# Calculated formation energy, density and volume per atom for crystals that contain platinum

Listed below are 7 crystals that contain platinum together with their formation energy, density and volume per atom. The values come from PBE calculations performed in SIESTA 5.4.2. The mean atomic mass given in the table is derived from the composition alone.

| crystal | formation energy (eV/atom) | mean atomic mass (u) | density (g/cm³) | volume per atom (Å³) |
|---|---|---|---|---|
| PdPt3Bi7Sb (R3) | -0.1889 | 190 | 11.90 | 26.464 |
| ZrPt7Si5Ge3 (Pm) | -0.5362 | 113 | 11.43 | 16.485 |
| NiPt3Si4 (Cmc2_1) | -0.6016 | 95 | 10.65 | 14.740 |
| CrPtO2 (C2/m) | -1.3853 | 70 | 10.29 | 11.261 |
| Al5PtW2 (P4/mmm) | -0.1525 | 87 | 9.38 | 15.443 |
| Ti3Pt (Pm-3n) | -0.6535 | 85 | 8.75 | 16.068 |
| Rb2PtF6 (P-3m1) | -2.2636 | 53 | 5.01 | 17.669 |

Among the crystals listed, Al5PtW2 has the highest formation energy, at -0.1525 eV/atom, while Rb2PtF6 has the lowest, at -2.2636 eV/atom. The formation energies and mean atomic masses broadly follow each other: where the formation energy is higher, the mean atomic mass is mostly higher too. One departure concerns Al5PtW2 and ZrPt7Si5Ge3. The formation energy is -0.1525 eV/atom for Al5PtW2 and -0.5362 eV/atom for ZrPt7Si5Ge3, while the mean atomic mass is 87 u and 113 u respectively, so the mean atomic mass of Al5PtW2 is lower despite the higher formation energy.